The table lists the maximum atomic spin moment and volume per atom of 7 crystals that contain vanadium. All values were calculated with PBE in VASP.

```
crystal              max. spin moment of an atom (μB)  volume per atom (Å³)
Lu12V3In2 (I4/mmm)                               2.31                  25.9
V3Al2Cd6Fe2 (I-43m)                              2.34                  17.6
V6ZnAg6 (R-3m)                                   2.45                  16.9
ZrV2Cu4Si6 (I4/mmm)                              0.00                  13.5
Hf2VNi7 (P-1)                                    0.00                  12.8
V2AsPO8 (Amm2)                                   1.85                  11.6
V3Al3B5 (P6_3/mmc)                               0.00                  11.3
```

In most cases, a larger maximum atomic spin moment goes with a larger volume per atom. Exceptions may occur. Against this tendency, the volume per atom of V6ZnAg6 (16.9 Å³) is smaller than that of Lu12V3In2 (25.9 Å³), although V6ZnAg6 has a larger maximum atomic spin moment (2.45 μB against 2.31 μB). V2AsPO8 and ZrV2Cu4Si6 form a further exception. Maximum atomic spin moment: 1.85 μB for V2AsPO8, 0.00 μB for ZrV2Cu4Si6. So the larger maximum atomic spin moment belongs to V2AsPO8. Volume per atom: 11.6 Å³ for V2AsPO8, 13.5 Å³ for ZrV2Cu4Si6. Against the tendency, the volume per atom of V2AsPO8 is smaller. For Lu12V3In2, the maximum atomic spin moment is 2.31 μB, and for V3Al2Cd6Fe2, 2.34 μB. These are nearly the same. The volume per atom values, 25.9 Å³ and 17.6 Å³, are not. Volumes calculated with PBE are usually slightly larger than measured ones. As a result, densities are slightly too low.